Listed here are transverse speed of sound, effective electron mass and bulk modulus for 13 crystals that contain gallium. They were obtained from calculations with the unnamed plane-wave code at the r2SCAN level.

| crystal | structure | transverse speed of sound (km/s) | electron mass (mₑ) | bulk modulus (GPa) |
|---|---|---|---|---|
| CaMgGaAgSe4 | I-4 | 1.59 | 0.20 | 46.9 |
| GaAg2BTe4 | I-4 | 1.84 | 0.10 | 53.0 |
| AlGa2In3As6 | P3m1 | 2.58 | 0.04 | 63.7 |
| Al2Ga2SbAs2P | P2 | 3.17 | 0.14 | 71.0 |
| AlGaIn2S6 | P-6m2 | 2.82 | 0.15 | 85.4 |
| Al3Ga2InP6 | P31m | 3.80 | 0.31 | 85.6 |
| LaGa2Ag3O6 | C2/m | 2.34 | 0.40 | 126.0 |
| Lu3GaO6 | R-3 | 2.84 | 0.41 | 173.2 |
| ScGa11Ge6O30 | P1 | 3.58 | 0.30 | 174.3 |
| YGa2InO6 | P-3m1 | 3.61 | 0.32 | 188.7 |
| AlGaIn2O6 | R3 | 3.75 | 0.26 | 189.0 |
| GaAlN2 | P3m1 | 5.08 | 0.25 | 204.5 |
| AlGa3O6 | R3 | 4.43 | 0.30 | 239.8 |

In this table the bulk modulus is highest for AlGa3O6 and lowest for CaMgGaAgSe4, with values of 239.8 GPa and 46.9 GPa. There is a tendency for the transverse speed of sound to be higher in crystals whose bulk modulus is higher, with some exceptions. LaGa2Ag3O6 and Al2Ga2SbAs2P do not follow this tendency. LaGa2Ag3O6 has the higher bulk modulus (126.0 GPa against 71.0 GPa), but its transverse speed of sound (2.34 km/s) is lower than that of Al2Ga2SbAs2P (3.17 km/s).